Results for point defects in crystals that contain germanium, gap between filled and empty levels and maximum atomic spin moment

What follows is a table of gap between filled and empty levels and maximum atomic spin moment for 9 point defects in crystals that contain germanium, computed with r2SCAN in GPAW 26.7.0. Before these runs, all structures were relaxed with PBEsol.

```
crystal   crystal structure                                      defect  gap between filled and empty levels (eV)  max. spin moment of an atom (μB)
Ge2Se3S                  C2                   V-doped, cell of 36 atoms                                      0.87                              0.99
Ge3N4                 I-43d                Ge vacancy, cell of 27 atoms                                      0.65                              0.29
SiGe5N8                 I-4  Ge vacancy (site 2 of 2), cell of 27 atoms                                      0.63                              0.30
Rb2GeS3                C2/m                                    16.7% Br                                      0.54                              0.18
Si5GeN8                 I-4  Si vacancy (site 2 of 2), cell of 27 atoms                                      0.41                              0.26
GeBi2Te4                  –           Ti-doped, sheet, cell of 28 atoms                                      0.35                              0.78
GeSiC2                  R3m            C interstitial, cell of 29 atoms                                      0.33                              0.26
GeO2               P4_12_12                                      25% Ga                                      0.00                              0.16
Zr3GeO8               I-42m                  In-doped, cell of 24 atoms                                      0.00                              0.06
```

In general, a larger maximum atomic spin moment comes with a larger gap between filled and empty levels in this table. Ti-doped GeBi2Te4 goes against this: its maximum atomic spin moment is larger than that of the Ge vacancy in Ge3N4 (0.78 μB against 0.29 μB), yet its gap between filled and empty levels is smaller, 0.35 eV against 0.65 eV.